Mean nearest-neighbour distance and surface energy of films that contain arsenic

Calculated with CHGNet 0.3.0 in the chgnet package, the mean nearest-neighbour distance and surface energy of 12 films that contain arsenic are summarized in the following table.

| crystal | crystal structure | film | mean nearest-neighbour distance (Å) | surface energy (J/m²) |
|---|---|---|---|---|
| NaSn2As2(11-20) | R-3m | 4.1 Å | 2.701 | 0.251 |
| In2SbAs(11-20) | P3m1 | 6.7 Å | 2.675 | 0.135 |
| SrZn2As2(11-20) | P-3m1 | 8.5 Å | 2.623 | 0.291 |
| WAs2(100) | C2/m | 16.0 Å | 2.582 | 0.645 |
| GaIn4As5(100) | Imm2 | 8.6 Å | 2.560 | 0.159 |
| BaFeCoAs2(100) | I-4m2 | 3.9 Å | 2.551 | 0.623 |
| GaInSbAs(11-20) | P3m1 | 4.4 Å | 2.528 | 0.194 |
| AlGa2SbAs2(010) | Imm2 | 12.5 Å | 2.494 | 0.267 |
| AlGa2As3(11-20) | P3m1 | 8.0 Å | 2.443 | 0.305 |
| CaCo2As2(101) | I4/mmm | 3.7 Å | 2.440 | 0.922 |
| Mn2AlAs(100) | P2_1 | 9.4 Å | 2.394 | 0.834 |
| CoNiAs2(001) | Pnnm | 3.6 Å | 2.301 | 0.812 |

There is a clear tendency for the surface energy to be lower in crystals whose mean nearest-neighbour distance is larger. Exceptions do occur. WAs2(100) has a larger mean nearest-neighbour distance than AlGa2SbAs2(010) (2.582 Å against 2.494 Å), yet its surface energy is higher (0.645 J/m² against 0.267 J/m²).

Nor does the tendency hold for SrZn2As2(11-20) and GaInSbAs(11-20). Here the mean nearest-neighbour distance of SrZn2As2(11-20), 2.623 Å, is larger than the 2.528 Å of GaInSbAs(11-20), but the corresponding surface energy values are 0.291 J/m² and 0.194 J/m², so the surface energy of SrZn2As2(11-20) is higher. Although their mean nearest-neighbour distances are almost equal, 2.443 Å for AlGa2As3(11-20) and 2.440 Å for CaCo2As2(101), the surface energies differ markedly: 0.305 J/m² against 0.922 J/m². The 3 crystals that contain cobalt have a mean surface energy of 0.786 J/m², compared with 0.342 J/m² for the rest. The surface energy ranges from 0.135 J/m² for In2SbAs(11-20) to 0.922 J/m² for CaCo2As2(101).